Manganese-doped crystals: calculated substitution energy, change in volume per atom and distance to the site's neighbours

Calculated values only: substitution energy, change in volume per atom and distance to the site's neighbours of 16 manganese-doped crystals, obtained with VASP at the r2SCAN level.

| crystal | crystal structure | defect | substitution energy (eV) | change in volume (%) | mean distance to neighbours (Å) |
|---|---|---|---|---|---|
| Rh | fcc | Mn-doped, cell of 27 atoms | -0.9 | -0.029 | 2.68 |
| CrCo2Si | Heusler | Mn-doped, cell of 32 atoms | -0.8 | -0.004 | 2.42 |
| ZnCu2GeTe4 | I-42m | Mn-doped, cell of 32 atoms | -0.3 | 1.996 | 2.69 |
| TiCrP | P-62m | Mn-doped, cell of 27 atoms | -0.3 | -0.413 | 2.62 |
| NiCu2 | fluorite | Mn-doped, cell of 24 atoms | -0.1 | 2.162 | 2.47 |
| Cr23C6 | Fm-3m | Mn-doped, cell of 29 atoms | 0.1 | -0.331 | 2.05 |
| TiCrN2 | P4/mmm | Mn-doped, cell of 32 atoms | 0.2 | 0.532 | 2.15 |
| RuReB4 | P-6m2 | Mn-doped, cell of 24 atoms | 0.3 | -1.584 | 2.16 |
| Co9S8 | Fm-3m | Mn-doped, cell of 34 atoms | 0.3 | -0.406 | 2.28 |
| TiVSi2 | Cmmm | Mn-doped, cell of 32 atoms | 0.4 | -0.223 | 2.65 |
| AlIr | CsCl type | Mn-doped, cell of 32 atoms | 1.1 | -0.894 | 2.51 |
| TiH2 | fluorite | Mn-doped, cell of 24 atoms | 1.4 | -0.425 | 1.92 |
| AlNi | CsCl type | Mn-doped, cell of 32 atoms | 1.4 | 0.221 | 2.47 |
| In2Pt | antifluorite | Mn-doped, cell of 24 atoms | 2.2 | 0.785 | 2.80 |
| Li2TaNbO6 | R3 | Mn-doped, cell of 40 atoms | 2.3 | 1.734 | 2.19 |
| Sc5InN6 | Cmmm | Mn-doped, cell of 24 atoms | 3.8 | -1.347 | 2.22 |

No clear relation between substitution energy and distance to the site's neighbours shows up in this table. Energies below refer to neutral defects and to atoms exchanged with the pure elements.